### Exercise: minimum direct gap, formation energy and mean nearest-neighbour distance of crystals that contain silicon

Each row of the table is one of 18 crystals that contain silicon. The columns give minimum direct gap, formation energy and mean nearest-neighbour distance, calculated with PBE and the program VASP.

| crystal | structure | minimum direct gap (eV) | formation energy (eV/atom) | mean nearest-neighbour distance (Å) |
|---|---|---|---|---|
| HfSi3O8 | C2 | 5.11 | −2.93 | 1.6529 |
| SiC3 | P6_3mc | 3.41 | 0.43 | 1.6558 |
| TiSi2O6 | C2/c | 3.42 | −2.86 | 1.6587 |
| TiSiO4 | C222_1 | 3.81 | −2.91 | 1.6895 |
| SiGeSnO6 | P2 | 2.76 | −1.87 | 1.7024 |
| SiGe2SnO8 | C2 | 2.84 | −1.83 | 1.7281 |
| YScSi2O7 | C2 | 4.82 | −3.21 | 1.7406 |
| Ga2SiO5 | Pnnm | 3.18 | −2.18 | 1.7475 |
| Y2Si2O7 | P2_1/c | 5.03 | −3.25 | 1.7555 |
| Sc2Si3N4O3 | P-42_1m | 2.87 | −1.93 | 1.7631 |
| Zn4SiGeO8 | I-4 | 2.32 | −1.78 | 1.7937 |
| SiGe3O8 | Immm | 1.91 | −1.84 | 1.8556 |
| ZrHfSi2O8 | P-4m2 | 2.31 | −2.59 | 1.8808 |
| Si7PbC8 | P3m1 | 0.81 | 0.07 | 1.9088 |
| ZnIn2SiO6 | R-3 | 1.60 | −1.75 | 1.9123 |
| Y12SiO20 | I23 | 3.17 | −3.31 | 2.1045 |
| Si7Ge4Sn3 | Cm | 0.36 | 0.09 | 2.4490 |
| Ti2PdPtSiGe | Pmm2 | 0.83 | −0.77 | 2.5551 |

For HfSi3O8 the minimum direct gap is 5.11 eV, the largest value in the table. For Si7Ge4Sn3 it is 0.36 eV, the smallest value. A tendency appears when we sort by the mean nearest-neighbour distance. As the mean nearest-neighbour distance becomes larger, the minimum direct gap mostly becomes smaller.

An example against the trend is Y2Si2O7 compared with SiC3. With 1.7555 Å against 1.6558 Å, Y2Si2O7 has the larger mean nearest-neighbour distance. Its minimum direct gap, however, is larger: 5.03 eV against 3.41 eV. Take SiGe2SnO8 (mean nearest-neighbour distance 1.7281 Å) and YScSi2O7 (mean nearest-neighbour distance 1.7406 Å). These values are close. The minimum direct gaps, 2.84 eV and 4.82 eV, are not. Of the crystals in the table, 14 contain oxygen. Their average minimum direct gap is 3.23 eV. For the remaining crystals the average is 1.35 eV.